# Maximum zone-centre phonon frequency without LO shift, volume per atom and Young's modulus for a set of crystals of space group P6_3mc

Listed below are the calculated maximum zone-centre phonon frequency without LO shift, volume per atom and Young's modulus of 19 crystals of space group P6_3mc. The calculations were done with PET-MAD-S 1.6 in UPET.

| crystal | max. phonon at Γ, no LO shift (cm⁻¹) | volume per atom (Å³) | Young's modulus (GPa) |
|---|---|---|---|
| K6ZnTe4 | 158.05 | 38.800 | 20.3 |
| CsSnAs | 188.13 | 36.134 | 35.7 |
| ZnTlGe | 224.81 | 25.393 | 26.9 |
| ZnHgSe2 | 227.28 | 26.063 | 51.8 |
| ScGaAu | 236.48 | 18.461 | 105.6 |
| Hg2SeS | 246.07 | 27.945 | 37.0 |
| Ge3Pb | 254.45 | 27.608 | 64.9 |
| KSnP | 304.51 | 29.493 | 49.1 |
| ZnHgS2 | 321.84 | 22.672 | 54.9 |
| NaZnP | 327.33 | 21.866 | 54.8 |
| NaSnP | 329.54 | 25.232 | 63.9 |
| MgZnSe2 | 334.70 | 24.525 | 58.6 |
| SiGe | 412.29 | 21.407 | 122.9 |
| Ti2TaSiC2 | 629.27 | 12.307 | 262.1 |
| TiNbAlC | 651.02 | 14.109 | 281.3 |
| WSiC2 | 794.24 | 11.394 | 286.8 |
| ZrSi2C3 | 860.08 | 12.303 | 157.6 |
| SiC | 906.65 | 10.357 | 403.8 |
| LiCSN | 2136.31 | 20.504 | 14.7 |

In most cases, a higher Young's modulus goes together with a smaller volume per atom. A comparison of Ge3Pb with LiCSN runs against this tendency: Ge3Pb has a higher Young's modulus (64.9 GPa against 14.7 GPa), and yet its volume per atom, 27.608 Å³, is larger than the 20.504 Å³ of LiCSN.

The 5 crystals that contain silicon have a mean Young's modulus of 246.6 GPa, compared with 65.7 GPa for the remaining crystals. The Young's modulus ranges from 14.7 GPa for LiCSN to 403.8 GPa for SiC.